### Calculated minimum direct gaps across crystals of three elements

Using rev-vdW-DF2 in CP2K, we calculated the minimum direct gaps of 12 crystals of three elements, and the results are listed below. The geometries come from an earlier relaxation with r2SCAN. The mean atomic mass is not a calculated result. It follows directly from the formula.

| crystal | structure | minimum direct gap (eV) | mean atomic mass (u) |
|---|---|---|---|
| NaMgF3 | Pnma | 7.162 | 21 |
| LiScF4 | R-3m | 5.926 | 21 |
| NaPF4 | R-3m | 3.228 | 22 |
| K2SiF6 | Fm-3m | 7.519 | 24 |
| ScAlN2 | Pmmn | 0.860 | 25 |
| NaAsF4 | R-3m | 4.008 | 29 |
| Na2MoO4 | spinel | 4.480 | 29 |
| NaSbF4 | R-3m | 3.763 | 37 |
| NaBiF4 | R-3m | 4.572 | 51 |
| NaTaN2 | R-3m | 2.016 | 58 |
| Na2Hf3Cl8 | R3m | 0.507 | 67 |
| ZrGeTe4 | Cmc2_1 | 0.475 | 112 |

At the top end of the minimum direct gap range sits K2SiF6 with 7.519 eV, and at the bottom end sits ZrGeTe4 with 0.475 eV. In most cases, the crystals with a higher mean atomic mass show a smaller minimum direct gap. Exceptions exist. For NaBiF4, the mean atomic mass is 51 u and the minimum direct gap 4.572 eV, for NaPF4 they are 22 u and 3.228 eV, so the mean atomic mass of NaBiF4 is higher while its minimum direct gap is larger. Likewise, the mean atomic mass of NaSbF4 (37 u) is higher than that of ScAlN2 (25 u), yet the minimum direct gap of NaSbF4 is larger, at 3.763 eV against 0.860 eV. The series NaPF4 3.228 eV, NaAsF4 4.008 eV, NaSbF4 3.763 eV, NaBiF4 4.572 eV swaps a single element for the next one down the same group, and the minimum direct gap goes up at some steps and down at others. Of the crystals listed, 7 contain fluorine. Their mean minimum direct gap is 5.168 eV, while the others have a mean of 1.668 eV.